### Mean nearest-neighbour distance, lattice parameter c and band gap of crystals of space group R3c

Table 1 lists the mean nearest-neighbour distance, lattice parameter c and band gap of 10 crystals of space group R3c. I calculated all values with PW91 in SIESTA 5.4.2.

| crystal | mean nearest-neighbour distance (Å) | c (Å) | band gap (eV) |
|---|---|---|---|
| AlGaO3 | 1.9044 | 13.340 | 3.5 |
| ScAlO3 | 1.9305 | 13.299 | 4.7 |
| LiNbO3 | 1.9358 | 13.965 | 3.3 |
| LiTaO3 | 1.9561 | 13.872 | 3.6 |
| TiRuO3 | 1.9780 | 15.119 | 0.5 |
| AlBiO3 | 2.0052 | 13.400 | 2.6 |
| GaInO3 | 2.0085 | 14.024 | 1.2 |
| ScInO3 | 2.0939 | 14.592 | 2.5 |
| YScO3 | 2.1084 | 14.449 | 4.5 |
| ScBiO3 | 2.1366 | 14.577 | 2.9 |

At 15.119 Å, the lattice parameter c of TiRuO3 is the largest in the table. The smallest lattice parameter c, 13.299 Å, belongs to ScAlO3. As a rule, though not without exception, a crystal with a larger lattice parameter c also has a larger mean nearest-neighbour distance here.

An exception is TiRuO3: its lattice parameter c of 15.119 Å is larger than that of YScO3 (14.449 Å), but its mean nearest-neighbour distance is smaller, 1.9780 Å compared with 2.1084 Å. I find a mean lattice parameter c of 13.346 Å for the 3 crystals that contain aluminium, and of 14.371 Å for the rest.